Lattice parameter a and minimum direct gap of crystals of space group R-3m that contain nitrogen

We calculated the lattice parameter a and minimum direct gap of 6 crystals of space group R-3m that contain nitrogen with PW91, using SIESTA. The results are shown in the table below. The mean atomic mass is given for reference. It follows from the formula and is not something the calculations produce.

| crystal | mean atomic mass (u) | a (Å) | minimum direct gap (eV) |
|---|---|---|---|
| ScGaN2 | 35.7 | 3.147 | 2.6 |
| YAlN2 | 36.0 | 3.231 | 2.2 |
| ScInN2 | 46.9 | 3.294 | 2.2 |
| YGaN2 | 46.7 | 3.325 | 1.6 |
| ZrRuN2 | 55.1 | 3.325 | 0.7 |
| YInN2 | 57.9 | 3.454 | 1.6 |

The lattice parameter a and the mean atomic mass tend to go together here. In most cases, a crystal whose lattice parameter a is larger also has a mean atomic mass that is higher, although there can be exceptions. We can see an exception when we compare YGaN2 with ScInN2. YGaN2 has the larger lattice parameter a (3.325 Å against 3.294 Å), and yet its mean atomic mass of 46.7 u is lower than the 46.9 u of ScInN2. The crystal with the largest lattice parameter a is YInN2 (3.454 Å), and the one with the smallest lattice parameter a is ScGaN2 (3.147 Å). A simple series shows a clear trend. In YAlN2 3.231 Å, YGaN2 3.325 Å, YInN2 3.454 Å, one element is replaced by the next one down its group, and each replacement raises the lattice parameter a.